Mean nearest-neighbour distance and bulk modulus of crystals that contain silver

This table summarizes calculated values of mean nearest-neighbour distance and bulk modulus for 17 crystals that contain silver. Each value comes from WC, as implemented in SIESTA.

| crystal | mean nearest-neighbour distance (Å) | bulk modulus (GPa) |
|---|---|---|
| Cs2InAgBr6 (Fm-3m) | 2.9474 | 29 |
| Cs2AgAsBr6 (Fm-3m) | 2.9098 | 30 |
| Li2Ag (P6/mmm) | 2.6275 | 40 |
| BaAgBi (P6_3/mmc) | 3.1233 | 42 |
| LiAg2Br3 (Cmmm) | 2.8101 | 43 |
| GaInAg2Te4 (I-4) | 2.7085 | 48 |
| AlGaAg2Te4 (I-4) | 2.6676 | 52 |
| AgAuSn3 (C2) | 2.7944 | 56 |
| Li2AgF3 (P6_3/mcm) | 2.0950 | 68 |
| InAgSe2 (R-3m) | 2.8086 | 74 |
| YAg (CsCl type) | 3.0945 | 82 |
| Ag3Bi (Cu3Au type) | 3.0469 | 92 |
| ZnAg3 (Cu3Au type) | 2.8337 | 119 |
| InCu2Ag (P4/mmm) | 2.7339 | 123 |
| Al2NiAg (R-3m) | 2.5574 | 129 |
| TiAg (CsCl type) | 2.8045 | 132 |
| AgAu (P4/mmm) | 2.8623 | 157 |

The highest bulk modulus in the table belongs to AgAu (157 GPa), and the lowest to Cs2InAgBr6 (29 GPa). Within this table, the mean nearest-neighbour distance and the bulk modulus show no clear relation to each other. A similar mean nearest-neighbour distance does not guarantee a similar bulk modulus. For LiAg2Br3 and ZnAg3, the mean nearest-neighbour distances are 2.8101 Å and 2.8337 Å, while the bulk moduli are 43 GPa and 119 GPa. The mean bulk modulus is 34 GPa among the 3 crystals that contain bromine and 87 GPa among the remaining ones.